## Comparison of crystals of space group R3m by calculated elastic constant C11, elastic constant C33 and maximum zone-centre phonon frequency without LO shift

The table reports elastic constant C11, elastic constant C33 and maximum zone-centre phonon frequency without LO shift for 9 crystals of space group R3m. These values were not measured but calculated, with PET-OMAD-S in UPET.

```
crystal      C11 (GPa)  C33 (GPa)  max. phonon at Γ, no LO shift (cm⁻¹)
Ta3VMoC5           509     452.21                                694.61
Al2Ga3Sb4As         93     102.66                                347.92
CaZnGaPt           148      66.03                                214.88
Zr3CN              299     292.85                                561.70
NbGaGeC            128     242.33                                629.94
InCuTeS             80      85.39                                269.06
GePbSeS             76      57.10                                201.67
GeSn2C2            207     141.05                                765.54
Li4In2CdPd          95     102.87                                354.28
```

Crystals with a higher maximum zone-centre phonon frequency without LO shift tend to have a higher elastic constant C33 as well. One deviation is seen for GeSn2C2 compared with Zr3CN: the maximum zone-centre phonon frequency without LO shift is higher for GeSn2C2 (765.54 cm⁻¹) than for Zr3CN (561.70 cm⁻¹), whereas the elastic constant C33 of GeSn2C2 (141.05 GPa) is lower than that of Zr3CN (292.85 GPa). A mean maximum zone-centre phonon frequency without LO shift of 662.95 cm⁻¹ is obtained for the 4 crystals that contain carbon, and one of 277.56 cm⁻¹ for the rest.